## Debye temperature, minimum optical phonon frequency and effective electron mass of crystals of space group Imm2

Here we compare 7 crystals of space group Imm2. For each, the table gives the Debye temperature, minimum optical phonon frequency and effective electron mass. These were calculated with PBE, using Quantum ESPRESSO 7.5.

```
crystal    elastic Debye temperature (K)  min. optical phonon at Γ (cm⁻¹)  electron mass (mₑ)
AlGa2As2P                            373                            77.59                0.07
Zn3Te2Se                             232                            53.70                0.08
MgCd2Te2S                            184                            33.85                0.11
AlGaInP3                             390                            75.21                0.13
Mg3Se2S                              280                            73.76                0.21
TaNbN2                               682                           189.41                0.48
Al2B3PN4                            1154                           207.12                0.52
```

- The Debye temperature is highest for Al2B3PN4 (1154 K). It is lowest for MgCd2Te2S (184 K).
- Crystals with a higher Debye temperature mostly have a higher minimum optical phonon frequency as well. This is a tendency, not a strict rule.
- One exception is AlGaInP3 against AlGa2As2P. AlGaInP3 has the higher Debye temperature (390 K against 373 K). Yet its minimum optical phonon frequency is lower: 75.21 cm⁻¹ against 77.59 cm⁻¹.
- The mean Debye temperature is 639 K for the 3 crystals that contain phosphorus. It is 344 K for the others.

The calculations treat all these crystals alike. They do not reveal whether each can be made. Some exist only on paper.